Listed here are 15 crystals of space group R32, each with its maximum zone-centre phonon frequency without LO shift, minimum optical phonon frequency, mean nearest-neighbour distance and density as calculated in the unnamed code at the PBE level.

| crystal | max. phonon at Γ, no LO shift (cm⁻¹) | min. optical phonon at Γ (cm⁻¹) | mean nearest-neighbour distance (Å) | density (g/cm³) |
|---|---|---|---|---|
| In4Se3S3 | 267.7 | 47 | 2.66 | 5.30 |
| Ni3S2 | 342.0 | 182 | 2.25 | 5.91 |
| YTlO3 | 528.4 | 93 | 2.25 | 7.54 |
| GeSnO3 | 582.7 | -79 | 2.04 | 6.15 |
| YScO3 | 589.0 | 156 | 2.16 | 4.54 |
| AlBiO3 | 595.4 | 72 | 2.04 | 7.53 |
| ScGaO3 | 627.1 | 158 | 2.01 | 4.91 |
| AlInO3 | 649.2 | 142 | 1.99 | 5.78 |
| LaAl2BiO6 | 708.8 | -88 | 2.03 | 7.43 |
| LaLuAl2O6 | 726.4 | -110 | 2.00 | 7.18 |
| LaScAl2O6 | 732.4 | -202 | 1.98 | 5.27 |
| BaGeO3 | 733.6 | -196 | 2.09 | 5.88 |
| TaInO3 | 781.2 | -51 | 2.11 | 7.48 |
| RbLiTa2O6 | 888.0 | -192 | 2.13 | 7.15 |
| KLiTa2O6 | 903.0 | -165 | 2.09 | 6.78 |

In this table the minimum optical phonon frequency and the density show no clear relation to each other. YTlO3 shows the highest density in this set, 7.54 g/cm³, and YScO3 the lowest, 4.54 g/cm³. For the 3 crystals that contain scandium, the density averages 4.91 g/cm³, whereas the other crystals come to 6.68 g/cm³ on average. In the phonon table, frequencies are listed with a negative sign when they are imaginary, and any such entry means the structure is not stable in the form given here.